Below you will find 8 crystals that contain sulfur, together with their densities. These numbers were calculated using VASP 6.6.1 and PBE. Only the mean atomic mass column was not calculated in this way: it is taken from the formula.

```
crystal  structure  mean atomic mass (u)  density (g/cm³)
CaS3        I4/mmm                 34.06            2.883
CdS2O2       P-3m1                 41.71            3.826
NaRuS3        P4mm                 44.05            3.357
Zn3S5        P-3m1                 44.55            3.940
Ga3S2        P-6m2                 54.66            4.126
Zr2SeS2      P-6m2                 65.11            4.595
ZrTaS3      P4/mmm                 73.67            5.823
Cd4S3        P-43m                 77.97            5.187
```

In most cases, a crystal whose mean atomic mass is higher also has a higher density. Compared with CdS2O2, NaRuS3 has the higher mean atomic mass (44.05 u against 41.71 u), yet its density of 3.357 g/cm³ is lower than the 3.826 g/cm³ of CdS2O2. Why is NaRuS3 less dense than CdS2O2 when its atoms are heavier? Its volume per atom is 21.79 Å³, against 18.10 Å³ for CdS2O2. Density is the mean atomic mass divided by the volume per atom, so the extra room more than makes up for the extra mass. The density ranges from 2.883 g/cm³ for CaS3 up to 5.823 g/cm³ for ZrTaS3.